Calculated values of formation energy, density and elastic constant C12 are given for 11 crystals that contain tantalum. All calculations were carried out in SevenNet 0.13.0 at the SevenNet-l3i5 level.

\begin{tabular}{lrrrr}
\hline
crystal & structure & formation energy (eV/atom) & density (g/cm³) & C12 (GPa) \\
\hline
Ti2TaAl3 & P4/mmm & -0.3646 & 5.983 & 105.3 \\
Ta3S4 & P6\_3/m & -1.0521 & 8.284 & 45.0 \\
Ta2MoN3 & P-6m2 & -0.8457 & 12.954 & 297.4 \\
TaIr3 & Cu3Au type & -0.6872 & 20.758 & 270.3 \\
Ta5Al2C3 & R-3m & -0.5946 & 11.919 & 138.4 \\
TaIn6Mo & P4/mmm & 0.3063 & 9.700 & 137.0 \\
NaLaTa2O6 & P4/mmm & -2.7551 & 7.789 & 99.1 \\
TaCo3 & Cu3Au type & -0.2654 & 12.306 & 205.2 \\
LaTa2TlO7 & P4/mmm & -2.7612 & 7.837 & 14.2 \\
KLaTa2O6 & P4/mmm & -2.7828 & 7.872 & 97.2 \\
Ta2CdO6 & P4\_2/mnm & -2.4627 & 8.211 & 155.1 \\
\hline
\end{tabular}

At the upper end of the range of elastic constant C12 lies Ta2MoN3 with 297.4 GPa. At the lower end lies LaTa2TlO7 with 14.2 GPa. A tendency is seen for the density to be higher where the elastic constant C12 is higher.

One deviation is found for Ti2TaAl3 and Ta3S4. The elastic constant C12 is 105.3 GPa for Ti2TaAl3 and 45.0 GPa for Ta3S4, while the density is 5.983 g/cm³ and 8.284 g/cm³, so the density of Ti2TaAl3 is lower despite its higher elastic constant C12. The 3 crystals that contain lanthanum have a mean elastic constant C12 of 70.2 GPa, the remaining ones a mean of 169.2 GPa.

These calculations give no indication of whether every crystal listed can be made. Some of the crystals exist only on paper.